Calculations with PBEsol, carried out in VASP 6.6.1, provided the mean nearest-neighbour distance and band gap of the 10 films that contain indium given in the table.

```
crystal           crystal structure                    film  mean nearest-neighbour distance (Å)  band gap (eV)
InAgS2(110)                   I-42d                   4.1 Å                                 2.41            2.0
In2Se3(110)                    Imm2                   3.9 Å                                 2.51            1.7
AlInP2(11-20)                   R3m                   6.0 Å                                 2.39            0.6
GaInCu2O4(11-20)              P-3m1                   6.3 Å                                 1.87            0.5
InAuSb2(11-20)                 P3m1                   6.4 Å                                 2.68            0.2
In2AsN(110)                       –   9 Å, N at the surface                                 2.29            0.2
InAu2Sb(100)                   Pmmn                   4.4 Å                                 2.76            0.0
AlInPt2(110)                      –  9 Å, In at the surface                                 2.58            0.0
LuInCu2(110)                Heusler                   9.1 Å                                 2.74            0.0
InRh(110)                 CsCl type                   9.0 Å                                 2.71            0.0
```

The largest mean nearest-neighbour distance in the table is found for InAu2Sb(100), at 2.76 Å, and the smallest for GaInCu2O4(11-20), at 1.87 Å. Where the band gap is larger, the mean nearest-neighbour distance is mostly smaller. One deviation from the trend is found when InAgS2(110) is compared with GaInCu2O4(11-20): with a larger band gap (2.0 eV against 0.5 eV), InAgS2(110) nevertheless has a mean nearest-neighbour distance that is larger (2.41 Å against 1.87 Å).